Below are PET-MAD-S 1.6 results for 13 crystals of space group Pm that contain arsenic. The calculations were run in UPET and give the density and volume per atom of each crystal.

```
crystal       density (g/cm³)  volume per atom (Å³)
Al3B5As8                  4.3                 17.57
Al2Ga2AsP2N               3.9                 18.46
Al2Ga2AsP3                3.6                 20.97
Al2Ga2SbAsP2              4.1                 23.10
Al3GaSb2AsP               4.1                 25.32
Al2In2SbAsP2              4.4                 25.84
AlGaIn2SbAs3              5.2                 26.96
GaIn7As8                  5.5                 27.69
Zr2SbAs3S12               2.9                 28.74
Al5InSb5As                4.4                 29.27
Ga2In2Sb3As               5.5                 30.28
In4Sb2AsP                 5.5                 30.71
Sb2As2Te5Se               6.0                 30.80
```

Of all crystals listed, Sb2As2Te5Se has the highest density (6.0 g/cm³). Zr2SbAs3S12 has the lowest density (2.9 g/cm³). Sorting by volume per atom roughly sorts the crystals by density as well. Where the volume per atom is larger, the density is usually higher. Compare Zr2SbAs3S12 with Al3B5As8. The volume per atom is 28.74 Å³ for Zr2SbAs3S12 and 17.57 Å³ for Al3B5As8. The density, however, is 2.9 g/cm³ for Zr2SbAs3S12 and 4.3 g/cm³ for Al3B5As8, so that of Zr2SbAs3S12 is lower. Each density in this study is computed from the mean atomic mass and the volume per atom. The mass in u is divided by the volume in Å³. The factor 1.6605 then converts this ratio to g/cm³. 6 crystals in the table contain indium. Their mean density is 5.1 g/cm³. The remaining crystals average 4.1 g/cm³.